## Computed lattice parameter a, density of states near the Fermi level and formation energy in a set of crystals of space group P3m1

The table below lists lattice parameter a, density of states near the Fermi level and formation energy for 9 crystals of space group P3m1, calculated with rev-vdW-DF2 in VASP 6.6.1. The mean atomic mass in the table is not a result of the calculations. It follows directly from the chemical formula.

```
crystal     a (Å)  mean atomic mass (u)  DOS within 0.2 eV of the Fermi level (states/eV per atom)  formation energy (eV/atom)
SiBiI       4.008                 121.3                                                       0.58                       0.108
TaGe2SbTe5  3.912                 120.7                                                       0.60                      -0.044
TaSnTe3Se   3.688                 126.9                                                       0.82                      -0.157
GeSeS       3.528                  61.2                                                       0.23                      -0.235
NbWTe3S     3.474                 115.3                                                       0.75                      -0.388
WGeSeS3     3.383                  71.9                                                       0.35                      -0.394
WSnS4       3.471                  71.8                                                       0.23                      -0.492
TaReSe2S2   3.349                  98.2                                                       0.76                      -0.637
Hf2TiSe5S   3.648                  92.4                                                       0.14                      -1.333
```

A larger lattice parameter a mostly goes together with a higher formation energy in this table. One departure from this concerns Hf2TiSe5S and WGeSeS3. Although the lattice parameter a of Hf2TiSe5S is larger, at 3.648 Å against 3.383 Å, its formation energy is lower, at -1.333 eV/atom against -0.394 eV/atom. For the 6 entries that contain sulfur, the mean lattice parameter a comes to 3.476 Å. The rest of the table averages 3.869 Å.